The minimum direct gaps of 12 crystals that contain nitrogen follow. They were calculated with SIESTA 5.4.2, using WC. The geometries come from an earlier relaxation with PBE. The mean atomic mass is not a calculated result. It follows from the formula.

```
crystal      structure  mean atomic mass (u)  minimum direct gap (eV)
TaNbN2              C2                    75                      0.5
BN            wurtzite                    12                      8.3
Sc3AlN4           C2/m                    27                      1.3
HfSi3GeSnN8         Pm                    40                      2.0
Hf2SiN4          I-42d                    63                      1.6
YScAlN3           P2_1                    34                      2.2
Sc2Ga3BN6           Cm                    33                      2.1
Ge2N2O          Cmc2_1                    38                      2.6
Si9Ge3N16           P1                    25                      3.8
AlIn3N4           C2/m                    53                      0.7
Si3N4           P6_3/m                    20                      4.2
AlGa5N6           P31m                    38                      2.1
```

Of all entries, BN has the largest minimum direct gap: 8.3 eV. At the other end is TaNbN2, with 0.5 eV. In most cases a larger minimum direct gap goes with a lower mean atomic mass. This is a tendency, not a law. Compare Ge2N2O and Sc3AlN4. The minimum direct gap of Ge2N2O is larger: 2.6 eV against 1.3 eV. But its mean atomic mass is higher: 38 u against 27 u.